The lattice parameter c, Fermi velocity and mean nearest-neighbour distance of crystals of the NiAs type

This table covers 6 crystals of the NiAs type. For each, the lattice parameter c, Fermi velocity and mean nearest-neighbour distance were computed with PBEsol. VASP was used.

| crystal | c (Å) | mean Fermi velocity (×10⁵ m/s) | mean nearest-neighbour distance (Å) |
|---|---|---|---|
| PtB | 3.678 | 5.47 | 2.08 |
| BeTe | 5.982 | 5.69 | 2.66 |
| InS | 7.001 | 6.73 | 2.81 |
| MoS | 7.075 | 4.38 | 2.49 |
| InSe | 7.219 | 7.85 | 2.92 |
| SnSe | 7.457 | 6.43 | 3.00 |

On the whole, the lattice parameter c is larger in crystals whose mean nearest-neighbour distance is larger. The trend is not without exceptions. One exception is BeTe compared with MoS: BeTe has the larger mean nearest-neighbour distance of the two (2.66 Å against 2.49 Å), yet its lattice parameter c is smaller (5.982 Å against 7.075 Å). At the top of the range in mean nearest-neighbour distance stands SnSe, with 3.00 Å. At the bottom stands PtB, with 2.08 Å.